For 8 point defects in crystals that contain titanium we calculated the maximum gap near the Fermi level and maximum atomic spin moment with SCAN, using VASP, and the results are collected in the table below. Before the calculations, the structures were relaxed with a different method, PBE.

\begin{tabular}{lrrrr}
\hline
crystal & crystal structure & defect & max. gap near the Fermi level (eV) & max. spin moment of an atom (μB) \\
\hline
SrTi2PbO6 & Pmm2 & Ti vacancy, cell of 29 atoms & 1.5 & 0.504 \\
Sr2TiO4 & Fmmm & Sr vacancy, −2\% biaxial strain in the (110) plane, cell of 34 atoms & 2.3 & 0.199 \\
Mg2TiO4 & Imma & Mg-on-Ti antisite, cell of 28 atoms & 2.7 & 0.307 \\
SrTiO3 & Cm & 16.7\% V, +0.75\% biaxial strain in the (11-20) plane & 1.1 & 0.911 \\
BaSr2Ti2SnO9 & P3m1 & Ti vacancy (site 2 of 2), cell of 29 atoms & 1.9 & 0.608 \\
HfTiGe2O8 & I-4m2 & Ga-doped, cell of 24 atoms & 3.1 & 0.116 \\
Ba2ZrTiO6 & Fm-3m & Ba vacancy, cell of 29 atoms & 2.6 & 0.138 \\
TiSi5C6 & P3m1 & Sc-doped, cell of 48 atoms & 1.2 & 0.253 \\
\hline
\end{tabular}

Across the table, the maximum gap near the Fermi level ranges from 1.1 eV for SrTiO3 with 16.7% V to 3.1 eV for Ga-doped HfTiGe2O8. There is a general tendency for the maximum atomic spin moment to be smaller where the maximum gap near the Fermi level is larger. The Mg-on-Ti antisite in Mg2TiO4 and the Sr vacancy in Sr2TiO4 go against this tendency: with a maximum gap near the Fermi level of 2.7 eV, the Mg-on-Ti antisite in Mg2TiO4 exceeds the Sr vacancy in Sr2TiO4 (2.3 eV) in this respect, yet its maximum atomic spin moment, 0.307 μB, is larger than that of the Sr vacancy in Sr2TiO4, 0.199 μB. Averaged over the 4 crystals that contain strontium, the maximum gap near the Fermi level is 1.7 eV, whereas the remaining crystals average 2.4 eV.